This table holds calculated values, not measured ones: the distance to the site's neighbours and maximum gap near the Fermi level of 19 arsenic-doped crystals that contain sulfur, obtained with r2SCAN+D3(BJ) in VASP 6.6.1.

| crystal | crystal structure | defect | mean distance to neighbours (Å) | max. gap near the Fermi level (eV) |
|---|---|---|---|---|
| Pd3P2S8 | P-3m1 | As-doped, cell of 26 atoms | 2.2012 | 1.65 |
| Ga2SeS | R3m | As-doped, cell of 32 atoms | 2.3908 | 1.28 |
| MoSeS | P-3m1 | As-doped, cell of 36 atoms | 2.5152 | 0.31 |
| Mo4Se7S | R3m | As-doped, cell of 24 atoms | 2.5183 | 0.49 |
| W2Mo2Se3S5 | P3m1 | As-doped, cell of 36 atoms | 2.5191 | 0.41 |
| W4Se5S3 | P3m1 | As-doped, cell of 36 atoms | 2.5223 | 0.40 |
| W2SeS3 | Cm | As-doped, cell of 36 atoms | 2.5278 | 0.98 |
| Mo2TeSe2S | P3m1 | As-doped, cell of 24 atoms | 2.5288 | 0.45 |
| WMo3Se3S5 | Pm | As-doped, cell of 24 atoms | 2.5304 | 0.75 |
| W4SeS7 | P3m1 | As-doped, cell of 36 atoms | 2.5316 | 0.61 |
| WSeS | P3m1 | As-doped, cell of 36 atoms | 2.5386 | 0.62 |
| In2SeS | Pm | As-doped, cell of 32 atoms | 2.5899 | 0.69 |
| Hf2Se3S | P-3m1 | As-doped, cell of 36 atoms | 2.6362 | 0.65 |
| ZrHf2Se4S2 | Cm | As-doped, cell of 27 atoms | 2.6532 | 0.71 |
| Zr3Se4S2 | P-3m1 | As-doped, cell of 36 atoms | 2.6588 | 0.33 |
| SnS2 | CdI2 type | As-doped, cell of 27 atoms | 2.6633 | 1.08 |
| Sb2S3 | C2/m | As-doped, cell of 30 atoms | 2.6796 | 1.18 |
| Sn3Se4S2 | P-3m1 | As-doped, cell of 36 atoms | 2.6805 | 0.21 |
| ZrS2 | CdI2 type | As-doped, cell of 27 atoms | 2.6881 | 0.56 |

There is no clear tendency linking the maximum gaps near the Fermi level and the distances to the site's neighbours of these crystals. I find the largest maximum gap near the Fermi level for As-doped Pd3P2S8, 1.65 eV, and the smallest for As-doped Sn3Se4S2, 0.21 eV. The 15 crystals that contain selenium have a mean maximum gap near the Fermi level of 0.59 eV, the others one of 1.12 eV.